Calculated Fermi velocity and density of states near the Fermi level of crystals of space group P3m1

The table below lists the Fermi velocity and density of states near the Fermi level of 11 crystals of space group P3m1, calculated with PBE in CP2K. The crystal structures had previously been relaxed with r2SCAN. Only the mean atomic mass is taken directly from the formula rather than from the calculations.

```
crystal	mean atomic mass (u)	mean Fermi velocity (×10⁵ m/s)	DOS within 0.2 eV of the Fermi level (states/eV per atom)
HfWCN	97	3.583	0.376
TiTaN2	64	2.730	0.722
AlMoN2	38	2.323	0.749
HfTiAsC	78	2.624	0.742
HfTiPC	67	2.923	0.583
HfMoCN	75	3.510	0.366
TaNbN2	75	3.379	0.245
AlWN2	60	2.408	0.664
ZrWC	96	2.094	0.511
NbAlN2	37	3.024	0.452
HfTiCN	63	4.131	0.382
```

Crystals with a higher density of states near the Fermi level tend to have a lower Fermi velocity. An exception is TiTaN2: its density of states near the Fermi level (0.722 states/eV per atom) is higher than that of ZrWC (0.511 states/eV per atom), yet its Fermi velocity (2.730 ×10⁵ m/s) is higher than that of ZrWC (2.094 ×10⁵ m/s). The Fermi velocity ranges from 2.094 ×10⁵ m/s for ZrWC to 4.131 ×10⁵ m/s for HfTiCN.